**Computed band gap and volume per atom of crystals of space group R3 that contain oxygen**

The table lists the band gap and volume per atom of 9 crystals of space group R3 that contain oxygen, calculated with PBEsol in CP2K 2026.2. The mean atomic mass is not a calculated result but follows directly from the chemical formula.

\begin{tabular}{lrrr}
\hline
crystal & band gap (eV) & mean atomic mass (u) & volume per atom (Å³) \\
\hline
LaRuBi2O6 & 0.0 & 75 & 15.20 \\
AlBi3O6 & 2.1 & 75 & 14.51 \\
WSn3Pb3O12 & 2.1 & 71 & 14.38 \\
Lu3YO6 & 3.7 & 71 & 14.37 \\
WGe3Pb3O12 & 3.6 & 64 & 17.39 \\
Lu2YScO6 & 4.0 & 58 & 14.00 \\
WSi3Pb3O12 & 3.8 & 57 & 16.54 \\
YSc3O6 & 4.3 & 32 & 12.52 \\
Mg2SiGeO6 & 4.2 & 25 & 9.53 \\
\hline
\end{tabular}

Where the band gap is larger, the volume per atom is usually smaller. Take WSi3Pb3O12 and WSn3Pb3O12. The band gap of WSi3Pb3O12 is larger, 3.8 eV against 2.1 eV, but its volume per atom, 16.54 Å³, is larger than that of WSn3Pb3O12, 14.38 Å³. The tendency is also broken by WGe3Pb3O12 and LaRuBi2O6, since the larger band gap belongs to WGe3Pb3O12 (3.6 eV, against 0.0 eV for LaRuBi2O6) while WGe3Pb3O12 has the larger volume per atom (17.39 Å³, against 15.20 Å³). Of all entries, the largest volume per atom belongs to WGe3Pb3O12 (17.39 Å³) and the smallest volume per atom to Mg2SiGeO6 (9.53 Å³). Moving down the group in the series WSi3Pb3O12 16.54 Å³, WGe3Pb3O12 17.39 Å³, WSn3Pb3O12 14.38 Å³ alters the volume per atom without a consistent rise or fall.